# Sheets that contain tellurium: energy above the bulk, layer spacing and mean nearest-neighbour distance

For 12 sheets that contain tellurium, the table gives the energy above the bulk, layer spacing and mean nearest-neighbour distance. The calculations used rev-vdW-DF2 as implemented in VASP.

\begin{tabular}{lrrrr}
\hline
crystal & form & energy above the bulk (J/m²) & layer spacing (Å) & mean nearest-neighbour distance (Å) \\
\hline
PdPtTeS & 4 layers & 0.674 & 6.3160 & 2.49 \\
GePbTeC & 3 layers & 0.525 & 9.1424 & 2.29 \\
As4Te3S3 & 2 layers & 0.486 & 9.5784 & 2.56 \\
Ge2Sb4Te5Se3 & 2 layers & 0.483 & 13.6447 & 2.91 \\
CrTeSe & 3 layers & 0.466 & 6.1765 & 2.54 \\
Ge2Sb4Te5S3 & 2 layers & 0.434 & 13.8452 & 2.79 \\
Cr2TeSe & 3 layers & 0.424 & 6.4177 & 2.47 \\
ZrPt2Te3Se3 & 2 layers & 0.405 & 6.0270 & 2.61 \\
Bi2Te2Se & 3 layers & 0.395 & 10.0342 & 3.04 \\
InGeSbTe4 & 2 layers & 0.391 & 13.4718 & 2.97 \\
InSnBiTe4 & 2 layers & 0.374 & 13.7530 & 3.06 \\
CaSiTe3 & 2 layers & 0.364 & 10.7756 & 2.91 \\
\hline
\end{tabular}

The highest energy above the bulk in the table is that of PdPtTeS, 0.674 J/m². The lowest is that of CaSiTe3, 0.364 J/m². Crystals with a higher energy above the bulk mostly have a smaller mean nearest-neighbour distance. The tendency does not hold for As4Te3S3 and Cr2TeSe. Although the energy above the bulk of As4Te3S3 is higher (0.486 J/m² against 0.424 J/m²), its mean nearest-neighbour distance is larger (2.56 Å against 2.47 Å).